Calculated maximum gap near the Fermi level, change in volume per atom and distance to the site's neighbours for point defects in crystals that contain aluminium

The unnamed code was used with r2SCAN+rVV10 for all entries. The table holds maximum gap near the Fermi level, change in volume per atom and distance to the site's neighbours. It covers 8 point defects in crystals that contain aluminium.

| crystal | crystal structure | defect | max. gap near the Fermi level (eV) | change in volume (%) | mean distance to neighbours (Å) |
|---|---|---|---|---|---|
| Al2O3 | R-3c | Ni-doped, cell of 70 atoms | 4.1 | 0.4 | 1.9779 |
| AlGa7N8 | P3m1 | 3.57% Mg | 2.5 | 0.4 | 2.0206 |
| AlN | zinc blende | Li-doped, cell of 54 atoms | 3.1 | 0.6 | 2.0486 |
| AlGaIn2O6 | R3 | Zr-doped, cell of 40 atoms | 2.7 | 3.9 | 2.0884 |
| MgAl2O4 | Cmcm | 6.25% S | 4.8 | 7.4 | 2.2087 |
| Al4C3 | R-3m | As-doped, cell of 63 atoms | 1.5 | 2.6 | 2.3167 |
| Sc2AlN3 | P4/mmm | Se-doped, cell of 48 atoms | 0.6 | 5.3 | 2.4482 |
| Al2GaAsP2 | I-4m2 | 5.56% Pb | 1.1 | 1.5 | 2.6681 |

The maximum gap near the Fermi level tends to go against the distance to the site's neighbours. Crystals whose distance to the site's neighbours is larger mostly have a maximum gap near the Fermi level that is smaller. MgAl2O4 with 6.25% S and AlGa7N8 with 3.57% Mg break this trend. MgAl2O4 with 6.25% S has the larger distance to the site's neighbours of the two, 2.2087 Å against 2.0206 Å. Yet its maximum gap near the Fermi level is larger: 4.8 eV against 2.5 eV. MgAl2O4 with 6.25% S has the largest maximum gap near the Fermi level in the table, at 4.8 eV. Se-doped Sc2AlN3 has the smallest, at 0.6 eV. Consider the crystals that contain oxygen. There are 3 of them. On average their maximum gap near the Fermi level is 3.9 eV, against 1.8 eV for the others.